## Calculated change in volume per atom and distance to the site's neighbours of point defects in crystals that contain selenium

The following values of change in volume per atom and distance to the site's neighbours were computed for 9 point defects in crystals that contain selenium. All calculations were performed with GFN1-xTB in tblite 0.8.0.

```
crystal	crystal structure	defect	change in volume (%)	mean distance to neighbours (Å)
BeSe	zinc blende	I-doped, cell of 54 atoms	2.6	2.4588
WSeS	Cm	25% As	-4.6	2.5264
WMoSe2S2	Pm	12.5% Cl	0.6	2.6770
WSe2	P6_3/mmc	Te-doped, cell of 24 atoms	0.2	2.7110
WMoSe4	P-6m2	Sb-doped, cell of 24 atoms	-2.8	2.7856
MoSeS	R3m	25% Sb	-5.3	2.7943
Mo4SeS7	Cm	7.14% Cl	2.2	2.8272
CdPb4Se5	I4/mmm	12.5% Al	-3.0	2.8907
PbSe	rock salt	6.25% I	2.3	3.1528
```

At one end of the range lies PbSe with 6.25% I, whose distance to the site's neighbours of 3.1528 Å is the largest in the table. At the other end lies I-doped BeSe, with 2.4588 Å. The distance to the site's neighbours and the change in volume per atom appear to vary independently of each other in this set.